### Crystals of space group P4/mmm that contain ruthenium: density, elastic constant C13, bulk modulus and transverse speed of sound

Here are 12 crystals of space group P4/mmm that contain ruthenium. The columns show density, elastic constant C13, bulk modulus and transverse speed of sound. These are calculated values. The method is SevenNet-0, and the program is SevenNet 0.13.0.

```
crystal     density (g/cm³)  C13 (GPa)  bulk modulus (GPa)  transverse speed of sound (km/s)
MnAl2Ru               6.492         92               104.7                              2.97
Ba2RuSnO6             6.928         98               137.6                              3.15
CoRuSi2               7.583        188               206.3                              2.39
Al2CuIrRu2           10.372        191               205.8                              2.16
Ta5RuW4              17.090        228               251.3                              1.56
Ni2Ru3               10.935        216               250.9                              1.95
Al2FeRu               6.812        122               144.7                              3.21
BaSrTiRuO6            6.086        108               151.6                              3.45
Al4Ni3Ru              6.413        161               178.7                              2.53
TaAlRu2              11.595        216               250.1                              2.23
Ba2TiRuO6             6.507        110               149.9                              3.39
TiNb3Ru4              9.602        219               230.9                              1.58
```

Among these crystals, Ta5RuW4 has the highest density. BaSrTiRuO6 has the lowest one. The density tends to go against the transverse speed of sound. Crystals whose transverse speed of sound is higher mostly have a density that is lower. Al2FeRu and Al4Ni3Ru break this trend. Al2FeRu has the higher transverse speed of sound of the two, 3.21 km/s against 2.53 km/s. Yet its density is higher: 6.812 g/cm³ against 6.413 g/cm³.